Here you find 9 crystals of space group P2 that contain silicon. For each of them, the lattice parameter a and lattice parameter b were calculated with rev-vdW-DF2 in CP2K 2026.2, and the table shows the results.

| crystal | a (Å) | b (Å) |
|---|---|---|
| TaNbVSi6 | 4.716 | 6.527 |
| HfTiNb2Si8 | 4.897 | 8.461 |
| NbVMoSi6 | 4.678 | 6.489 |
| HfTiTa2Si8 | 4.878 | 8.426 |
| NbVWSi6 | 4.675 | 6.488 |
| TiNbVSi6 | 4.697 | 6.519 |
| HfTiMo2Si8 | 4.760 | 8.435 |
| HfNbVSi6 | 4.767 | 6.601 |
| HfTa2Si2Ge4 | 4.980 | 6.834 |

Of all crystals in the table, HfTa2Si2Ge4 has the largest lattice parameter a (4.980 Å), and NbVWSi6 has the smallest lattice parameter a (4.675 Å). The lattice parameter b and the lattice parameter a tend to move together in this table, although not every pair of crystals follows the pattern. HfTiMo2Si8 and HfTa2Si2Ge4 go against this tendency. The lattice parameter b is 8.435 Å for HfTiMo2Si8 and 6.834 Å for HfTa2Si2Ge4, so it is larger for HfTiMo2Si8, but the lattice parameter a of HfTiMo2Si8 is smaller: 4.760 Å compared with 4.980 Å. Among the crystals in the table, 5 contain vanadium. Their mean lattice parameter a is 4.707 Å, compared with 4.879 Å for all others.